The ionisation energy, surface energy, minimum direct gap and electron affinity of films that contain tellurium

We calculated the ionisation energy, surface energy, minimum direct gap and electron affinity of 6 films that contain tellurium. The calculations used PBEsol+D3 and were run in SIESTA 5.4.2.

| crystal | crystal structure | film | ionisation energy (eV) | surface energy (J/m²) | minimum direct gap (eV) | electron affinity (eV) |
|---|---|---|---|---|---|---|
| HgTe(10-10) | wurtzite | 16.0 Å | 4.9 | 0.35 | 0.693 | 4.25 |
| ZnHg2Te3(010) | Imm2 | 6.9 Å | 5.0 | 0.39 | 1.339 | 3.65 |
| Hg5TeSe4(100) | I-4m2 | 8.8 Å | 5.3 | 0.36 | 0.758 | 4.57 |
| CdTe(11-20) | wurtzite | 9.2 Å | 5.4 | 0.39 | 1.882 | 3.47 |
| Zn3Te2Se(11-20) | P3m1 | 6.4 Å | 5.4 | 0.55 | 1.982 | 3.67 |
| HgCdTe2(100) | Pmn2_1 | 4.6 Å | 5.4 | 0.38 | 2.305 | 3.09 |

Crystals with a larger minimum direct gap mostly have a higher ionisation energy as well. An exception to the trend: ZnHg2Te3(010) has a larger minimum direct gap than Hg5TeSe4(100) (1.339 eV against 0.758 eV), but a lower ionisation energy (5.0 eV against 5.3 eV).